The table below lists the formation energy, mean nearest-neighbour distance and density of 10 crystals of four elements, as calculated with PET-OMAD-S in UPET. Unlike the other columns, the mean atomic mass is not calculated but taken from the formula.

| crystal | formation energy (eV/atom) | mean nearest-neighbour distance (Å) | mean atomic mass (u) | density (g/cm³) |
|---|---|---|---|---|
| Sr2ZrHfN4 (C2/m) | -1.5230 | 2.34 | 62.62 | 7.391 |
| YSc2GaN4 (C2/m) | -1.4690 | 2.21 | 38.07 | 5.454 |
| Cs2InAuCl6 (P4/mmm) | -1.2998 | 2.74 | 79.03 | 4.623 |
| Zn3BeSeS3 (R3m) | -0.8083 | 2.25 | 47.54 | 4.220 |
| Pb6Te3SeS2 (Pmmm) | -0.3969 | 3.10 | 147.42 | 8.072 |
| Mg2CuAsP (P3m1) | -0.3619 | 2.52 | 43.61 | 4.004 |
| BaCaRe2H18 (P-3m1) | -0.3090 | 1.77 | 25.82 | 4.818 |
| Al2Ga2SbAs3 (Pmm2) | -0.2888 | 2.48 | 67.49 | 4.628 |
| SrTe2C2N2 (C2/c) | -0.1060 | 1.63 | 56.41 | 4.069 |
| CdHgAs2P2 (C222) | 0.0036 | 2.39 | 87.47 | 6.202 |

The mean nearest-neighbour distance ranges from 1.63 Å for SrTe2C2N2 to 3.10 Å for Pb6Te3SeS2. In general, a higher mean atomic mass goes together with a larger mean nearest-neighbour distance. Compare Sr2ZrHfN4 with Mg2CuAsP. The mean atomic mass is higher for Sr2ZrHfN4 (62.62 u, against 43.61 u), while the mean nearest-neighbour distance of Sr2ZrHfN4 is smaller (2.34 Å, against 2.52 Å).